Table of elastic constant C13, elastic constant C12, Young's modulus and minimum optical phonon frequency for crystals that contain bromine

The table lists the elastic constant C13, elastic constant C12, Young's modulus and minimum optical phonon frequency of 9 crystals that contain bromine, calculated with LDA in CP2K.

| crystal | structure | C13 (GPa) | C12 (GPa) | Young's modulus (GPa) | min. optical phonon at Γ (cm⁻¹) |
|---|---|---|---|---|---|
| In3Br2Cl | P-6m2 | 27.75 | 18.8 | 11 | 32 |
| Hg2AsBr | R3m | 17.64 | 50.0 | 15 | 17 |
| KTlBr2 | P-3m1 | 18.77 | 18.5 | 21 | 46 |
| RbKIBr | R3m | 14.14 | 9.1 | 21 | 66 |
| In2PBr | R3m | 13.17 | 24.1 | 27 | 25 |
| Ca2PBr | P-6m2 | 9.61 | 46.0 | 32 | 93 |
| Ga2PBr | R3m | 11.19 | 27.6 | 37 | 41 |
| La2GeBr2 | R-3m | 15.65 | 21.8 | 40 | 69 |
| MoAsBr | R3m | 26.23 | 39.7 | 100 | 149 |

Sorting by minimum optical phonon frequency shows a tendency: a higher minimum optical phonon frequency is usually paired with a higher Young's modulus. Compare RbKIBr and Ga2PBr. The minimum optical phonon frequency is 66 cm⁻¹ for RbKIBr and 41 cm⁻¹ for Ga2PBr, and the Young's modulus is 21 GPa for RbKIBr and 37 GPa for Ga2PBr. The crystal with the higher minimum optical phonon frequency thus has the lower Young's modulus, against the tendency. Of all entries, MoAsBr has the highest minimum optical phonon frequency (149 cm⁻¹). The lowest belongs to Hg2AsBr (17 cm⁻¹).